## Calculated density and mean nearest-neighbour distance of crystals of three elements

For this report, the density and mean nearest-neighbour distance of 16 crystals of three elements were calculated with PBEsol using VASP 6.6.1, and the results are collected in the following table.

| crystal | density (g/cm³) | mean nearest-neighbour distance (Å) |
|---|---|---|
| TaHO3 (R-3c) | 8.58 | 1.563 |
| MgHgO10 (C2/m) | 4.77 | 1.656 |
| Ti4MoN5 (R-3m) | 6.31 | 2.102 |
| TaCrC2 (R-3m) | 10.92 | 2.116 |
| TaNb5C6 (R32) | 7.69 | 2.123 |
| CoSiGe (P4/mmm) | 6.54 | 2.348 |
| Co2SiGe3 (Pn-3m) | 7.18 | 2.391 |
| TaSi5Ge6 (Pmm2) | 4.78 | 2.410 |
| Al2NiCu2 (R3m) | 6.35 | 2.504 |
| CaZn9Co2 (P6/mmm) | 7.08 | 2.504 |
| In3TlP4 (P3m1) | 5.42 | 2.553 |
| W3MoSi8 (Cmmm) | 9.03 | 2.591 |
| Y2CdSe4 (P-6m2) | 4.49 | 2.683 |
| YbPd4Pt (Cmmm) | 12.76 | 2.686 |
| PdPt2Te6 (R-3) | 9.64 | 2.692 |
| Cd5Te3Se2 (I-4m2) | 5.77 | 2.719 |

At 2.719 Å, the mean nearest-neighbour distance of Cd5Te3Se2 is the largest in the table, whereas TaHO3 has the smallest mean nearest-neighbour distance, with 1.563 Å. For these crystals, the density and the mean nearest-neighbour distance vary without any clear connection to each other.